Results for crystals that contain indium: calculated maximum zone-centre phonon frequency without LO shift, density and volume per atom

Calculations with HSE06+D3 in VASP provided the maximum zone-centre phonon frequency without LO shift, density and volume per atom of 6 crystals that contain indium, which are presented in the following table.

| crystal | structure | max. phonon at Γ, no LO shift (cm⁻¹) | density (g/cm³) | volume per atom (Å³) |
|---|---|---|---|---|
| InS | P6_3/mmc | 299.05 | 4.54 | 26.848 |
| InSe | P6_3/mmc | 229.72 | 5.33 | 30.209 |
| In2TeSe | P-6m2 | 216.23 | 5.46 | 33.138 |
| InSe | R3m | 230.01 | 5.34 | 30.110 |
| InSe | P-6m2 | 229.89 | 5.35 | 30.078 |
| GaInS3 | Cmc2_1 | 395.87 | 4.14 | 22.546 |

With a volume per atom of 33.138 Å³, In2TeSe stands at the top of the set. GaInS3 stands at the bottom, with 22.546 Å³. On the whole, a larger volume per atom is accompanied by a lower maximum zone-centre phonon frequency without LO shift. One departure from the trend concerns InSe (R3m) and InSe (P-6m2). With 30.110 Å³ against 30.078 Å³, InSe (R3m) has the larger volume per atom, but its maximum zone-centre phonon frequency without LO shift (230.01 cm⁻¹) is higher than that of InSe (P-6m2) (229.89 cm⁻¹).